## A comparison of maximum zone-centre phonon frequency without LO shift and formation energy among crystals that contain indium

The following table summarises calculated maximum zone-centre phonon frequency without LO shift and formation energy for 13 crystals that contain indium, obtained with PET-OMat-S+D3(BJ) in UPET 0.3.1.

```
crystal,structure,"max. phonon at Γ, no LO shift (cm⁻¹)",formation energy (eV/atom)
AlInBN3,P2_1,897.99,-0.8063
YAl2InN4,P4/mmm,757.54,-0.7898
Sc2GaIn2N5,Cm,593.26,-0.7847
GaInS2,P-6m2,329.55,-0.6385
GaIn3Se2S2,R3m,284.14,-0.5507
GaInSe2,R3m,260.25,-0.4984
GaInSe2,C2/m,253.01,-0.4785
In8TeSe6S,R3m,256.30,-0.4709
GaInTe2,P6_3mc,240.27,-0.2814
GaIn2As3,P3m1,243.62,-0.1823
In5SbP4,R3m,322.26,-0.1218
Ga2In2Sb3As,Cm,228.99,-0.0874
Al2Ga5InSb8,Cm,317.70,-0.0605
```

The maximum zone-centre phonon frequency without LO shift ranges from 228.99 cm⁻¹ for Ga2In2Sb3As to 897.99 cm⁻¹ for AlInBN3. On the whole, the maximum zone-centre phonon frequency without LO shift runs against the formation energy, with crystals of higher formation energy mostly showing a lower maximum zone-centre phonon frequency without LO shift.

Comparing In5SbP4 with GaInSe2 (C2/m) shows a departure from the tendency: In5SbP4 has the higher formation energy (−0.1218 eV/atom versus −0.4785 eV/atom) but the higher maximum zone-centre phonon frequency without LO shift (322.26 cm⁻¹ versus 253.01 cm⁻¹). Separating the table into the 3 crystals that contain nitrogen and the rest gives mean values of the maximum zone-centre phonon frequency without LO shift of 749.60 cm⁻¹ and 273.61 cm⁻¹ respectively.